Listed here are 9 crystals that contain oxygen and their band gap and effective electron mass, each value calculated by VASP with LDA+U. Structures were relaxed beforehand with PBEsol.

| crystal | structure | band gap (eV) | electron mass (mₑ) |
|---|---|---|---|
| GeTeO4 | Cmmm | 0.473 | 0.9 |
| Mg2Pd3O8 | P6_3mc | 0.745 | 1.4 |
| La2Mn2O7 | Fd-3m | 0.945 | 0.9 |
| Mg2Pt3O8 | P6_3mc | 1.016 | 1.3 |
| Y2Mn2O7 | Fd-3m | 1.282 | 0.8 |
| Ba2SrCaTi4O12 | I4/mmm | 2.085 | 0.6 |
| ZnCr2O4 | I4_1/amd | 2.566 | 0.8 |
| ZrTiPb2O6 | Cm | 2.707 | 0.3 |
| HfZnO3 | R3c | 3.785 | 0.4 |

Mg2Pd3O8 has the largest effective electron mass at 1.4 mₑ. ZrTiPb2O6 has the smallest effective electron mass at 0.3 mₑ. Crystals with a larger band gap mostly have a smaller effective electron mass, with some exceptions. Compare Mg2Pt3O8 and GeTeO4. Mg2Pt3O8 has a larger band gap (1.016 eV vs 0.473 eV), but its effective electron mass is larger: 1.3 mₑ vs 0.9 mₑ.